# Young's modulus, elastic constant C12 and density of crystals of space group R-3m, calculated values

Here are the Young's modulus, elastic constant C12 and density of 10 crystals of space group R-3m. None of these values is taken from experiment: each comes from my own PET-MAD-S 1.6 calculation in UPET 0.3.1.

```json
[
  {"crystal": "Nb3N2", "Young's modulus (GPa)": 175.81, "C12 (GPa)": 139.07, "density (g/cm³)": 8.1},
  {"crystal": "YGaN2", "Young's modulus (GPa)": 162.65, "C12 (GPa)": 138.56, "density (g/cm³)": 6.5},
  {"crystal": "Cu3Pt2", "Young's modulus (GPa)": 200.33, "C12 (GPa)": 126.03, "density (g/cm³)": 14.5},
  {"crystal": "TaNb6C7", "Young's modulus (GPa)": 301.22, "C12 (GPa)": 124.31, "density (g/cm³)": 8.6},
  {"crystal": "ScTaC2", "Young's modulus (GPa)": 401.51, "C12 (GPa)": 104.33, "density (g/cm³)": 8.8},
  {"crystal": "ScGaAs2", "Young's modulus (GPa)": 65.25, "C12 (GPa)": 66.90, "density (g/cm³)": 5.5},
  {"crystal": "In2TeS", "Young's modulus (GPa)": 53.90, "C12 (GPa)": 37.09, "density (g/cm³)": 6.1},
  {"crystal": "Cd2AsI", "Young's modulus (GPa)": 40.37, "C12 (GPa)": 34.53, "density (g/cm³)": 6.6},
  {"crystal": "Ge2SeS", "Young's modulus (GPa)": 88.96, "C12 (GPa)": 26.95, "density (g/cm³)": 5.0},
  {"crystal": "BaSr4Al9", "Young's modulus (GPa)": 79.74, "C12 (GPa)": 19.87, "density (g/cm³)": 3.4}
]
```

In most cases, the crystal with the higher Young's modulus also has the higher density. One counterexample is Ge2SeS compared with Cd2AsI. Its Young's modulus is higher (88.96 GPa versus 40.37 GPa), while its density is lower (5.0 g/cm³ versus 6.6 g/cm³). Comparing BaSr4Al9 with In2TeS gives another exception: although BaSr4Al9 has the higher Young's modulus, 79.74 GPa against 53.90 GPa, its density (3.4 g/cm³) is lower than that of In2TeS (6.1 g/cm³).